For 12 crystals of two elements, the following table gives the density and mean nearest-neighbour distance. These values come from calculations with PET-OMat-S, carried out in UPET. The mean atomic mass requires no calculation of the crystal at all, since it follows from the formula.

| crystal | structure | density (g/cm³) | mean atomic mass (u) | mean nearest-neighbour distance (Å) |
|---|---|---|---|---|
| In2Au3 | P-3m1 | 12.39 | 164.1 | 2.834 |
| Ge2Pb | P-6m2 | 6.47 | 117.5 | 2.603 |
| CdAg | CsCl type | 9.37 | 110.1 | 2.938 |
| MgAg3 | P6_3/mmc | 8.04 | 87.0 | 2.936 |
| RhAs2 | P2_1/c | 7.83 | 84.3 | 2.464 |
| Co9Pd5 | P3m1 | 9.96 | 75.9 | 2.527 |
| Si5Sn3 | Cmm2 | 4.02 | 62.1 | 2.494 |
| CeAl4 | I4/mmm | 4.02 | 49.6 | 2.717 |
| V3Si | Pm-3n | 5.78 | 45.2 | 2.420 |
| Si9Ge5 | Imm2 | 3.40 | 44.0 | 2.400 |
| NiF2 | P4_2/mnm | 4.65 | 32.2 | 2.023 |
| CrF2 | P4_2/mnm | 3.71 | 30.0 | 2.016 |

A general trend links the two properties, in that a higher density usually comes with a higher mean atomic mass. A counterexample is provided by Co9Pd5, whose density of 9.96 g/cm³ is higher than the 6.47 g/cm³ of Ge2Pb, while its mean atomic mass (75.9 u) is nevertheless lower than the 117.5 u of Ge2Pb. Ge2Pb is the less dense of the two even though its atoms are heavier. The reason is that they take up more room, with a volume per atom of 30.2 Å³ against 12.7 Å³ for Co9Pd5. Since density is the mean atomic mass divided by the volume per atom, the extra volume more than cancels the extra mass. The density ranges from 3.40 g/cm³ for Si9Ge5 up to 12.39 g/cm³ for In2Au3, so these two crystals mark the lowest and the highest density in the table. Grouping the table in two, the 3 crystals that contain silicon reach a mean density of 4.40 g/cm³, and the other crystals one of 7.38 g/cm³.